## A table of density of states near the Fermi level, formation energy and lattice parameter a for crystals of space group P4/mbm that contain gallium

The density of states near the Fermi level, formation energy and lattice parameter a given below for 6 crystals of space group P4/mbm that contain gallium come from calculations with PBEsol in VASP 6.6.1. The mean atomic mass needs no calculation, as it follows from the formula alone.

```
crystal	DOS within 0.2 eV of the Fermi level (states/eV per atom)	formation energy (eV/atom)	mean atomic mass (u)	a (Å)
Ga2Mo3	0.746	0.04	85.5	6.699
Ta3Ga2	0.320	-0.32	136.5	6.829
Nb3Ga2	0.398	-0.41	83.6	6.860
Ga3Ge2	0.477	0.15	70.9	7.058
MgSc2Ga2	0.714	-0.55	50.7	7.214
Zr3Ga2	1.071	-0.59	82.6	7.266
```

On the whole, crystals with a larger lattice parameter a tend to have a lower formation energy, although the trend is not without exceptions. A counterexample is Ga3Ge2, whose lattice parameter a (7.058 Å) is larger than that of Ta3Ga2 (6.829 Å) but whose formation energy (0.15 eV/atom) is higher than the value for Ta3Ga2 (-0.32 eV/atom). At one end of the range sits Ga3Ge2, whose formation energy is 0.15 eV/atom, and at the other end sits Zr3Ga2, with -0.59 eV/atom.